The numbers below are calculated, not measured: maximum shift of a host atom and outward shift of the neighbours for 12 gallium vacancies in crystals that contain phosphorus, obtained with MACE-MPA-0 in MACE.

```
crystal      crystal structure                                               defect  max. shift of a host atom (Å)  mean outward shift of neighbours (Å)
Ga5As3P2                 I-4m2           Ga vacancy (next to 4 P), cell of 29 atoms                           0.12                                -0.077
Ga5InAs5P                   Cm           Ga vacancy (site 3 of 5), cell of 35 atoms                           0.29                                -0.120
GaP                zinc blende                         Ga vacancy, cell of 31 atoms                           0.15                                -0.149
AlGa4P5                    R3m           Ga vacancy (site 1 of 4), cell of 39 atoms                           0.16                                -0.151
Ga3AsP2                   Imm2  Ga vacancy (next to 1 As and 3 P), cell of 29 atoms                           0.27                                -0.156
AlGa5P6                     Pm           Ga vacancy (site 4 of 5), cell of 23 atoms                           0.17                                -0.163
Al4Ga4As5P3                 Pm           Ga vacancy (site 4 of 4), cell of 31 atoms                           0.39                                -0.187
AlGa2InP4                   Cm           Ga vacancy (site 1 of 2), cell of 31 atoms                           0.58                                -0.209
GaInBP3                   P3m1                         Ga vacancy, cell of 23 atoms                           0.22                                -0.215
Al2GaAsP2                 P3m1                         Ga vacancy, cell of 23 atoms                           0.32                                -0.264
Ga5As2P3                   R3m           Ga vacancy (site 1 of 5), cell of 29 atoms                           0.32                                -0.306
Ga6AsP5                   P3m1           Ga vacancy (site 6 of 6), cell of 35 atoms                           0.37                                -0.321
```

- The largest maximum shift of a host atom in the table belongs to the Ga vacancy in AlGa2InP4 (0.58 Å). The smallest belongs to the Ga vacancy in Ga5As3P2 (0.12 Å).
- Looking down the columns, crystals with a larger outward shift of the neighbours usually show a smaller maximum shift of a host atom.
- The Ga vacancy in Ga5InAs5P and the Ga vacancy in AlGa5P6 go against the trend. The outward shift of the neighbours is larger for the Ga vacancy in Ga5InAs5P (-0.120 Å versus -0.163 Å), but the maximum shift of a host atom of the Ga vacancy in Ga5InAs5P (0.29 Å) is larger than that of the Ga vacancy in AlGa5P6 (0.17 Å).
- We see the same kind of exception with the Ga vacancy in AlGa2InP4 and the Ga vacancy in Ga5As2P3. Although the outward shift of the neighbours of the Ga vacancy in AlGa2InP4 is larger (-0.209 Å against -0.306 Å), its maximum shift of a host atom is larger: 0.58 Å for the Ga vacancy in AlGa2InP4 versus 0.32 Å for the Ga vacancy in Ga5As2P3.